The degrees of spin polarisation near the Fermi level below were calculated for 12 crystals that contain cobalt with revPBE, using FLEUR MaX-R8.1. Structural relaxation used a different method, PBEsol. The column of mean atomic mass follows directly from each formula.

| crystal | structure | mean atomic mass (u) | degree of spin polarisation (%) |
|---|---|---|---|
| FeCoPdIr | Pmmm | 103 | 0.53 |
| MnCoTe | half-Heusler | 80 | 100.00 |
| Co2Ni5Pt | P4/mmm | 76 | 75.93 |
| FeCoCuPd | Pmmm | 71 | 63.92 |
| CoCu3 | Cmmm | 62 | 49.63 |
| CoMoSi | half-Heusler | 61 | 46.83 |
| FeCo | P2_1/m | 57 | 63.64 |
| FeCo | Amm2 | 57 | 59.58 |
| FeCo | Cmmm | 57 | 60.90 |
| Fe2CoNi | Heusler | 57 | 80.24 |
| MnAlFeCo | F-43m | 49 | 96.79 |
| FeCoB2 | I-4m2 | 34 | 44.31 |

Sorting by mean atomic mass leaves the degree of spin polarisation near the Fermi level without a clear pattern. The degree of spin polarisation near the Fermi level is highest for MnCoTe, at 100.00 %, and lowest for FeCoPdIr, at 0.53 %.